This table collects calculated minimum direct gaps for 12 crystals of four elements, obtained with LC-ωPBE in VASP. Structure relaxation had been done separately with r2SCAN. The mean atomic mass column is derived from the formula, not from the calculations.

\begin{tabular}{lrr}
\hline
crystal & minimum direct gap (eV) & mean atomic mass (u) \\
\hline
Y3AgAs2Te2 (P-4m2) & 6.31 & 97 \\
Al3AuAs2Se2 (P-4m2) & 6.31 & 73 \\
TaBi2SbO8 (P2/c) & 9.12 & 71 \\
Zr2Hf2SeS7 (Cm) & 5.63 & 70 \\
TaNbBi2O8 (P2/c) & 9.57 & 68 \\
TaBi2AsO8 (P2/c) & 9.99 & 67 \\
TaVBi2O8 (P2/c) & 8.99 & 65 \\
TaBi2PO8 (P2/c) & 10.39 & 63 \\
BaCaHf2O6 (P4/mmm) & 10.84 & 63 \\
Zr2Sn2SeS7 (Cm) & 5.59 & 60 \\
Ba2ZrTiO6 (Fm-3m) & 9.21 & 51 \\
BaCaTi2O6 (P4/mmm) & 8.61 & 37 \\
\hline
\end{tabular}

Of all entries, BaCaHf2O6 has the largest minimum direct gap (10.84 eV) and Zr2Sn2SeS7 the smallest minimum direct gap (5.59 eV). The table shows no clear relation between the minimum direct gap and the mean atomic mass. The mean minimum direct gap is 9.59 eV for the 8 crystals that contain oxygen and 5.96 eV for the others. Down the group, TaBi2PO8 10.39 eV, TaBi2AsO8 9.99 eV, TaBi2SbO8 9.12 eV, the minimum direct gap decreases at every step. These results do not establish that every crystal listed can be synthesised. Some of the crystals are known only from calculations.